**A table of minimum direct gap and effective electron mass for crystals that contain yttrium**

Using SIESTA 5.4.2 with PW91, the minimum direct gap and effective electron mass were calculated for 6 crystals that contain yttrium, and the table below gives the values. Relaxed structures were taken from a prior step with PBEsol. The mean atomic mass follows from the chemical formula alone and is not a result of the calculations.

| crystal | minimum direct gap (eV) | electron mass (mₑ) | mean atomic mass (u) |
|---|---|---|---|
| LaYO3 (P2_1/m) | 4.2 | 1.193 | 55 |
| YSc2In2N5 (R-3m) | 1.8 | 0.571 | 48 |
| Y3Al3In2N8 (Cm) | 1.4 | 0.479 | 43 |
| YNbO4 (P-42_1m) | 2.6 | 1.360 | 41 |
| YScAlN3 (I4mm) | 0.5 | 0.196 | 34 |
| Y2Sc2Al3N7 (Cm) | 1.5 | 0.406 | 32 |

In most cases, a crystal with a larger minimum direct gap also has a larger effective electron mass. For LaYO3 and YNbO4 the tendency does not hold. With 4.2 eV, the minimum direct gap of LaYO3 is larger than the 2.6 eV of YNbO4, yet its effective electron mass, 1.193 mₑ, is smaller than 1.360 mₑ. Taken on their own, the 3 crystals that contain aluminium give a mean effective electron mass of 0.360 mₑ, against 1.041 mₑ for the rest.

Calculations of this kind do not show whether all of these crystals can be made, and some of them exist only on paper.